We calculated the change in volume per atom and distance to the site's neighbours of 12 phosphorus-doped crystals. The method was PBEsol, and the program was the unnamed code. The results are in the table.

```
crystal,crystal structure,defect,change in volume (%),mean distance to neighbours (Å)
Pt2TeSe2S,Cm,"P-doped, cell of 36 atoms",-0.7,2.4200
Sr2Ca2BiSbO,I4mm,"P-doped, cell of 35 atoms",-1.9,3.2244
MgTi2O5,Cmcm,"P-doped, cell of 48 atoms",3.1,2.4303
SiGe7,P3m1,"P-doped, cell of 72 atoms",0.0,2.3975
Sr3Ti2O7,I4/mmm,"P-doped, cell of 48 atoms",3.2,2.3310
Mg2GeO4,spinel,"P-doped, cell of 56 atoms",3.2,2.1251
GaInS2,Pmn2_1,"P-doped, cell of 32 atoms",-1.8,2.4279
ZrO2,I4_1/amd,"P-doped, cell of 30 atoms",2.6,2.5122
MgB2,P6/mmm,"P-doped, cell of 72 atoms",1.4,1.9093
Ir3S8,R-3,"P-doped, cell of 33 atoms",-0.2,2.2980
Pb3O4,Pbam,"P-doped, cell of 28 atoms",-5.4,1.7604
MgSc2GeO6,P2_1/c,"P-doped, cell of 40 atoms",5.7,2.3994
```

The change in volume per atom was largest for P-doped MgSc2GeO6 (5.7 %) and smallest for P-doped Pb3O4 (-5.4 %). Change in volume per atom and distance to the site's neighbours showed no clear relation in this table. The mean change in volume per atom was 3.4 % for the 4 crystals that contain magnesium. It was -0.5 % for all other crystals.